For 10 crystals that contain tantalum, we report the band gaps as obtained from calculations with LDA+U, run in GPAW 26.7.0. The geometries come from an earlier relaxation with PBEsol and were kept as they were for the present calculations. Unlike the other columns, the mean atomic mass is not calculated in these runs. It is derived from the formula alone.

\begin{tabular}{lrrr}
\hline
crystal & structure & band gap (eV) & mean atomic mass (u) \\
\hline
K2Li8TaNbO10 & P1 & 4.0 & 25.8 \\
TaVIn2O8 & Amm2 & 3.2 & 49.1 \\
TaVO4 & Cmmm & 0.9 & 49.3 \\
TaSbO5 & I4mm & 1.8 & 54.7 \\
TaSbO5 & Amm2 & 0.9 & 54.7 \\
TaInO4 & Cmcm & 2.9 & 60.0 \\
Ta2O5 & I4/mmm & 1.3 & 63.1 \\
TaFeSe2O2 & P2/m & 0.0 & 71.1 \\
TaTeF2 & P4/mmm & 0.0 & 86.6 \\
TaVSe5 & Pm & 0.0 & 89.5 \\
\hline
\end{tabular}

Across the table, crystals with a higher mean atomic mass tend to have a smaller band gap, although the trend is not strict. Set against TaVO4, TaInO4 breaks the pattern: with 60.0 u its mean atomic mass is higher than the 49.3 u of TaVO4, but with 2.9 eV its band gap is larger than the 0.9 eV of TaVO4. The mean atomic mass hardly separates TaVIn2O8 (49.1 u) from TaVO4 (49.3 u), while the band gap does: 3.2 eV against 0.9 eV.